The table lists the transverse speed of sound and volume per atom of 11 crystals that contain vanadium, calculated with PBEsol in VASP.

| crystal | structure | transverse speed of sound (km/s) | volume per atom (Å³) |
|---|---|---|---|
| HfV | CsCl type | 1.5 | 17.3 |
| VRuN | P4/nmm | 4.5 | 10.3 |
| VSe | WC type | 3.7 | 15.0 |
| Hf3VC4 | Pm-3m | 4.1 | 11.4 |
| TiVGe2 | Pmm2 | 3.1 | 14.8 |
| VIr | P4/mmm | 3.0 | 13.5 |
| Na2NbVO6 | Fm-3m | 4.8 | 11.2 |
| VFeP | half-Heusler | 4.4 | 12.3 |
| V3Pd2 | I4/mmm | 2.6 | 13.6 |
| K2TaVO6 | Fm-3m | 4.4 | 11.7 |
| TaNbVC3 | I4mm | 4.7 | 10.4 |

Among the crystals listed, Na2NbVO6 has the highest transverse speed of sound (4.8 km/s) and HfV the lowest (1.5 km/s). In general, the volume per atom is smaller where the transverse speed of sound is higher, although the trend is not strict. VSe and VIr run against this tendency. The transverse speed of sound of VSe is higher (3.7 km/s against 3.0 km/s), yet its volume per atom is larger (15.0 Å³ against 13.5 Å³).